Calculated defect formation energy and maximum shift of a host atom of point defects in crystals that contain platinum

The table lists the defect formation energy and maximum shift of a host atom of 8 point defects in crystals that contain platinum. All values were calculated with r2SCAN in VASP.

| crystal | crystal structure | defect | defect formation energy (eV) | max. shift of a host atom (Å) |
|---|---|---|---|---|
| Al4CuPt | I422 | Al-on-Cu antisite, cell of 24 atoms | 0.4 | 0.112 |
| Al6CuPt | P4/mmm | Cu vacancy, cell of 31 atoms | 0.4 | 0.105 |
| Hf2NiPtGe2 | P-4m2 | Pt-on-Hf antisite, cell of 24 atoms | 4.3 | 0.103 |
| YPtBi | half-Heusler | Bi vacancy, cell of 23 atoms | 3.3 | 0.098 |
| Al6CuPt2 | P-3m1 | Cu interstitial, cell of 37 atoms | −0.3 | 0.082 |
| SrPtAs | P6_3/mmc | Pt vacancy, cell of 23 atoms | 1.2 | 0.068 |
| YInPt | P-62m | Pt vacancy (next to 3 In and 6 Y), cell of 26 atoms | 2.9 | 0.064 |
| FeNiPt2 | P4/mmm | Fe-on-Pt antisite, cell of 32 atoms | 0.3 | 0.048 |

Of all entries, the Pt-on-Hf antisite in Hf2NiPtGe2 shows the highest defect formation energy, 4.3 eV. At the other end is the Cu interstitial in Al6CuPt2, with −0.3 eV. Sorting by maximum shift of a host atom does not sort the defect formation energy in any clear way.

The maximum shift of a host atom hardly separates the Cu vacancy in Al6CuPt (0.105 Å) from the Pt-on-Hf antisite in Hf2NiPtGe2 (0.103 Å). The defect formation energy does, at 0.4 eV and 4.3 eV. Mean defect formation energy: 0.2 eV for the 3 crystals that contain copper, 2.4 eV for the others.

Neutral defects only. The reference for exchanged atoms is the pure elements.